Computed maximum atomic spin moment and work function for films with (001) faces

Listed below are 8 films with (001) faces together with their maximum atomic spin moment and work function. These values were obtained from PBEsol calculations in SIESTA. The calculations were performed on structures that had been relaxed beforehand with PBE.

```
crystal          crystal structure                     film  max. spin moment of an atom (μB)  work function (eV)
Fe2CuAuBi2(001)              P-4m2                   15.2 Å                              2.83                3.80
Ti3Al2Cu(001)                 P2/m                   20.4 Å                              0.77                4.22
MnGe(001)                    P2_13                    7.1 Å                              3.14                4.27
FeGe(001)                    P2_13                    7.0 Å                              2.08                4.38
AlCo2Cu2(001)               I4/mmm                   21.9 Å                              0.86                4.42
Co2Ni2PdPt(001)                  –  13 Å, Pd at the surface                              1.89                4.72
Cr3Se4(001)                   C2/m                   17.2 Å                              3.62                4.83
FeCoMo(001)                      –  12 Å, Mo at the surface                              2.53                5.17
```

The largest maximum atomic spin moment in the table belongs to Cr3Se4(001) (3.62 μB). The smallest belongs to Ti3Al2Cu(001) (0.77 μB). Comparing work function with maximum atomic spin moment across the table does not reveal a consistent trend. FeGe(001) and AlCo2Cu2(001) have almost equal work functions, 4.38 eV and 4.42 eV. Their maximum atomic spin moments, however, are clearly different: 2.08 μB and 0.86 μB. A mean maximum atomic spin moment of 1.49 μB is obtained for the 3 crystals that contain copper, against 2.65 μB for all others.